Computed mean nearest-neighbour distance and surface energy of films with (100) faces

Calculations with PET-OMat-S+D3(BJ), performed in UPET, yield the mean nearest-neighbour distance and surface energy of the 13 films with (100) faces listed below.

```
crystal         crystal structure    film  mean nearest-neighbour distance (Å)  surface energy (J/m²)
In4Se3(100)                  Pnnm  12.1 Å                                 2.78                    0.4
ZnHg4Te5(100)                Imm2   6.7 Å                                 2.74                    0.3
MgCd2Se3(100)               I-4m2  10.7 Å                                 2.59                    0.5
GaInP2(100)                Pmn2_1   4.0 Å                                 2.37                    0.7
In2AsN(100)                Pmn2_1   7.8 Å                                 2.25                    0.6
In2PN(100)                 Pmn2_1   7.6 Å                                 2.23                    0.9
PbO2(100)                    Pbcn  10.1 Å                                 2.15                    1.3
ScIn2N3(100)               Cmc2_1  16.0 Å                                 2.10                    1.7
Sr2TiSnO6(100)               I4/m  11.2 Å                                 2.06                    1.3
GaInN2(100)                Pmn2_1   8.5 Å                                 1.97                    1.6
HfTiO4(100)                  Pmma   5.8 Å                                 1.92                    1.1
MgSiN2(100)                Pna2_1  13.3 Å                                 1.79                    2.3
LiSiNO(100)                Pca2_1   7.8 Å                                 1.69                    2.0
```

The surface energy and the mean nearest-neighbour distance tend to move in opposite directions across the table. A counterexample is provided by ScIn2N3(100) and HfTiO4(100). The surface energy is 1.7 J/m² for ScIn2N3(100) and 1.1 J/m² for HfTiO4(100), so that of ScIn2N3(100) is higher. The mean nearest-neighbour distance is 2.10 Å for ScIn2N3(100) and 1.92 Å for HfTiO4(100), so that of ScIn2N3(100) is larger. The mean nearest-neighbour distance ranges from 1.69 Å for LiSiNO(100) to 2.78 Å for In4Se3(100).